## Elastic constant C13 and linear thermal expansion coefficient at 300 K of crystals of space group I-42d

Here we compare elastic constant C13 and linear thermal expansion coefficient at 300 K for 12 crystals of space group I-42d. The values come from calculations with PET-OMAD-S, run in UPET.

\begin{tabular}{lrr}
\hline
crystal & C13 (GPa) & linear thermal expansion at 300 K (×10⁻⁶/K) \\
\hline
TiAlN2 & 162.3 & 3.26 \\
CuInS2 & 65.1 & 5.51 \\
Ga2SbP & 47.4 & 5.74 \\
CO2 & 120.2 & 5.99 \\
LiPN2 & 113.4 & 6.20 \\
AlCuS2 & 74.7 & 6.44 \\
InCuSe2 & 53.2 & 6.79 \\
AlCuSe2 & 60.1 & 6.81 \\
AlCuTe2 & 47.9 & 6.84 \\
CuBTe2 & 60.6 & 7.30 \\
BeSnSb2 & 38.9 & 8.11 \\
LiAlTe2 & 26.5 & 12.71 \\
\hline
\end{tabular}

As a rule, a larger linear thermal expansion coefficient at 300 K goes with a lower elastic constant C13. Some crystals may not follow it. Take CuBTe2 and Ga2SbP. CuBTe2 has the larger linear thermal expansion coefficient at 300 K, 7.30 ×10⁻⁶/K against 5.74 ×10⁻⁶/K. But its elastic constant C13 is higher, 60.6 GPa against 47.4 GPa.